This page collects calculated band gaps for 9 crystals of space group C2/c. The calculations used PBE+D3(BJ) in CP2K 2026.2. Structure relaxation was done separately, with PBE. Note on the mass column: these values come from the formulas, not from the calculations.

```
crystal    mean atomic mass (u)  band gap (eV)
K3GaP2                    41.49            1.3
KSbS2                     56.24            1.6
MgGeO3                    28.99            2.4
CsGaS2                    66.69            3.0
Cs3GaP2                   88.40            1.1
Rb3GaP2                   64.68            1.1
LiAlSi2O6                 18.61            5.4
ZnGeO3                    37.20            2.1
CaMgSi2O6                 21.65            4.9
```

The 4 crystals that contain oxygen have a mean band gap of 3.7 eV. The others average 1.6 eV. Where the band gap is larger, the mean atomic mass is usually lower. CsGaS2 breaks the pattern when set beside K3GaP2. Its band gap is larger (3.0 eV against 1.3 eV). Its mean atomic mass, however, is higher (66.69 u against 41.49 u).